Table of formation energy, volume per atom and minimum optical phonon frequency for crystals of three elements

We now look at 8 crystals of three elements. Their formation energy, volume per atom and minimum optical phonon frequency, as given below, come from MACE-MPA-0 calculations carried out in MACE.

| crystal | formation energy (eV/atom) | volume per atom (Å³) | min. optical phonon at Γ (cm⁻¹) |
|---|---|---|---|
| GaIn3N4 (P-43m) | -0.0685 | 14.90 | 115.51 |
| NbInO4 (Cmmm) | -2.2984 | 12.96 | -132.00 |
| La4Si3O12 (R-3) | -3.2028 | 11.13 | -130.99 |
| CoMoSi2 (P4/mmm) | -0.2629 | 12.15 | 98.42 |
| PbTiO3 (R3m) | -2.4571 | 13.02 | 60.29 |
| KIO4 (F-43m) | -0.7884 | 23.97 | -113.30 |
| TaCo4Mo (F-43m) | -0.0913 | 12.40 | 54.37 |
| FeCoNi2 (R3m) | 0.0597 | 11.41 | 97.20 |

There is a general tendency for the minimum optical phonon frequency to be higher in crystals whose formation energy is higher. Not every pair follows this. Although KIO4 has a higher formation energy than PbTiO3 (-0.7884 eV/atom against -2.4571 eV/atom), its minimum optical phonon frequency is lower (-113.30 cm⁻¹ against 60.29 cm⁻¹).

Some of the phonon frequencies in the table are listed as negative numbers. By convention, these are imaginary frequencies, and their presence means the structure is not stable as it stands.